### Maximum zone-centre phonon frequency without LO shift, volume per atom, minimum optical phonon frequency and band gap for a set of crystals that contain cadmium

Listed here are the maximum zone-centre phonon frequency without LO shift, volume per atom, minimum optical phonon frequency and band gap of 6 crystals that contain cadmium, as obtained from r2SCAN calculations run in GPAW 26.7.0.

```
crystal,"max. phonon at Γ, no LO shift (cm⁻¹)",volume per atom (Å³),min. optical phonon at Γ (cm⁻¹),band gap (eV)
CdPd2 (cubic Laves),314.0,17.2,-53.6,0.0
CdAu2SiS4 (I-42m),480.3,22.0,-48.4,0.5
SrCd2As2 (P-3m1),164.6,25.8,61.3,0.7
LiCdBi (half-Heusler),219.5,26.8,109.8,0.0
CdHg3TeS3 (P3m1),275.6,28.2,11.0,0.0
RbCdSb (P4/nmm),138.2,34.4,35.1,0.0
```

On the whole, a larger volume per atom goes together with a lower maximum zone-centre phonon frequency without LO shift in this table. Compare CdHg3TeS3 with SrCd2As2. The volume per atom of CdHg3TeS3 is larger (28.2 Å³ against 25.8 Å³), while its maximum zone-centre phonon frequency without LO shift is higher (275.6 cm⁻¹ against 164.6 cm⁻¹), contrary to the tendency. The largest volume per atom in the table belongs to RbCdSb, at 34.4 Å³. The smallest belongs to CdPd2, at 17.2 Å³.

By convention, imaginary phonon frequencies are listed in the table as negative numbers. Any such entry indicates that the structure, as built here, is not stable.